Crystals of three elements: density, elastic constant C13 and Poisson's ratio

Each row is one of 9 crystals of three elements. The columns give the density, elastic constant C13 and Poisson's ratio. These were calculated in LAMMPS 22 Jul 2025 with EAM.

```
crystal	structure	density (g/cm³)	C13 (GPa)	Poisson's ratio
Co2NiPt12	I4/m	19.7	250	0.3769
TiTaCo	P3m1	10.2	88	0.4011
TiCuAg2	P3m1	8.3	71	0.3595
Fe2NiCu	P3m1	8.3	63	0.3620
NiCu2Pt	R3m	13.0	90	0.3488
Co3Ni4Cu	P3m1	8.9	87	0.3126
TaW2Mo	P4/mmm	16.4	188	0.2992
TiTa4Mo5	P4/mmm	12.5	163	0.3189
Co2Cu2Pt	R3m	12.1	95	0.3501
```

No clear tendency connects the elastic constant C13 with the Poisson's ratio in these crystals. The Poisson's ratio ranges from 0.2992 for TaW2Mo to 0.4011 for TiTaCo.